The table below covers 10 crystals that contain silicon. Its columns give the minimum direct gaps. None of these values was measured. They come from PBEsol calculations in VASP. We did not relax the structures with the same method. That step was done with PBE. Unlike the other columns, the mean atomic mass depends only on the formula.

| crystal | structure | minimum direct gap (eV) | mean atomic mass (u) |
|---|---|---|---|
| SiGe4 | C2/m | 0.21 | 64 |
| SiSe2 | I-42d | 2.44 | 62 |
| HfSiO4 | Cmmm | 1.69 | 45 |
| WSiGeO6 | P2 | 3.16 | 42 |
| ZrHfSiGeO8 | Cm | 3.76 | 42 |
| Si5Ge2C | I-4 | 0.16 | 37 |
| Zr3SiO8 | Pmm2 | 2.71 | 36 |
| K2SiF6 | Fm-3m | 7.11 | 24 |
| Mg2SiO4 | spinel | 4.66 | 20 |
| SiO2 | P6_3/mmc | 5.43 | 20 |

In most cases a higher mean atomic mass goes with a smaller minimum direct gap. The tendency does not always hold. For SiSe2 the mean atomic mass is 62 u, for Si5Ge2C it is 37 u. The minimum direct gap of SiSe2 is 2.44 eV, which is larger than the 0.16 eV of Si5Ge2C. The 4 crystals that contain germanium have a mean minimum direct gap of 1.82 eV. For the others the mean is 4.01 eV. The minimum direct gap spans a range from 0.16 eV for Si5Ge2C to 7.11 eV for K2SiF6.